Change in volume per atom, distance to the site's neighbours and maximum gap near the Fermi level of point defects in crystals that contain lead

Values of change in volume per atom, distance to the site's neighbours and maximum gap near the Fermi level are given for 12 point defects in crystals that contain lead. All were obtained from r2SCAN calculations performed with the unnamed plane-wave code.

| crystal | crystal structure | defect | change in volume (%) | mean distance to neighbours (Å) | max. gap near the Fermi level (eV) |
|---|---|---|---|---|---|
| ZrTi2Pb3O9 | Pmm2 | F-doped, cell of 30 atoms | -2.33 | 2.292 | 2.139 |
| PbSb2O6 | P-31m | W-doped, cell of 54 atoms | -0.17 | 1.968 | 1.911 |
| Si5PbN8 | R-3m | O-doped, cell of 28 atoms | 15.28 | 2.179 | 1.429 |
| SnPb3O6 | R-3 | 8.33% In | -0.92 | 2.184 | 1.315 |
| Pb5Te3Se2 | R-3m | Na-doped, cell of 30 atoms | -1.25 | 3.122 | 1.069 |
| Pb7Se2S5 | P-1 | Al-doped, cell of 28 atoms | -0.69 | 2.760 | 0.895 |
| PbSe | rock salt | 12.5% Hf | -0.20 | 2.721 | 0.831 |
| PbS | rock salt | Br-doped, cell of 32 atoms | 1.49 | 3.161 | 0.552 |
| Pb3TeS2 | P-3m1 | As-doped, cell of 24 atoms | -2.57 | 3.029 | 0.497 |
| Pb4TeSeS2 | R3m | As-doped, cell of 32 atoms | -0.92 | 2.994 | 0.496 |
| SnPbTeS | R3m | In-doped, cell of 28 atoms | -2.91 | 2.985 | 0.306 |
| SnPb3Se4 | Pmn2_1 | Ge-doped, cell of 32 atoms | -0.66 | 3.033 | 0.272 |

The largest and smallest values of the maximum gap near the Fermi level are those of F-doped ZrTi2Pb3O9 (2.139 eV) and Ge-doped SnPb3Se4 (0.272 eV). In general, the maximum gap near the Fermi level is smaller where the distance to the site's neighbours is larger.

Na-doped Pb5Te3Se2 and In-doped SnPbTeS are one exception. Na-doped Pb5Te3Se2 has the larger distance to the site's neighbours of the two, 3.122 Å compared with 2.985 Å, while its maximum gap near the Fermi level, 1.069 eV, is larger than that of In-doped SnPbTeS, 0.306 eV. F-doped ZrTi2Pb3O9 and O-doped Si5PbN8 also run counter to the tendency. Although F-doped ZrTi2Pb3O9 has the larger distance to the site's neighbours, at 2.292 Å compared with 2.179 Å, its maximum gap near the Fermi level of 2.139 eV is larger than the 1.429 eV of O-doped Si5PbN8.